# Crystals that contain tellurium: formation energy and minimum direct gap

For 17 crystals that contain tellurium, the formation energy and minimum direct gap were calculated with PBE, using Quantum ESPRESSO 7.5, and are listed in the table.

```
crystal       structure  formation energy (eV/atom)  minimum direct gap (eV)
Sb2Te2Se             Cm                       −0.16                     0.21
Pb5Te4S             R3m                       −0.28                     0.94
NaMn2InTe4        I-42m                       −0.36                     1.45
Zn3Cd2Te3Se2        R3m                       −0.51                     0.18
LiSbTeSe           P3m1                       −0.52                     0.98
Zn2Cd2Te2SeS       Pmm2                       −0.53                     0.44
KLiCu2Te2         P-3m1                       −0.55                     0.75
NaBiTe2            R-3m                       −0.55                     1.28
MgCd7Te5Se3          Cm                       −0.57                     0.58
Zn5Te2S3          I-4m2                       −0.62                     0.98
Mg3ZnTe3Se          R3m                       −0.84                     1.69
Mg3Te2Se           P3m1                       −0.98                     1.84
Mg4Te3S           P-4m2                       −0.98                     2.08
Mg8Te3SeS4         P3m1                       −1.15                     1.69
Mg4TeSeS2           R3m                       −1.20                     1.34
CsKTeCl6          F-43m                       −1.31                     2.85
KLuTeS              R3m                       −1.58                     2.12
```

Among these crystals, CsKTeCl6 has the largest minimum direct gap (2.85 eV) and Zn3Cd2Te3Se2 the smallest (0.18 eV). In most cases, a crystal whose formation energy is higher has a smaller minimum direct gap. For NaMn2InTe4 and MgCd7Te5Se3, the relation is reversed. The formation energy of NaMn2InTe4 is higher (−0.36 eV/atom against −0.57 eV/atom), but its minimum direct gap is larger (1.45 eV against 0.58 eV). The same kind of exception appears for Pb5Te4S and Zn2Cd2Te2SeS. Of the two, Pb5Te4S has the higher formation energy, −0.28 eV/atom against −0.53 eV/atom, but its minimum direct gap is larger: 0.94 eV against 0.44 eV for Zn2Cd2Te2SeS. Taking only the 3 crystals that contain cadmium, the minimum direct gap averages 0.40 eV. The remaining crystals average 1.44 eV.

The calculations do not settle whether these crystals can all be made, and some are purely hypothetical.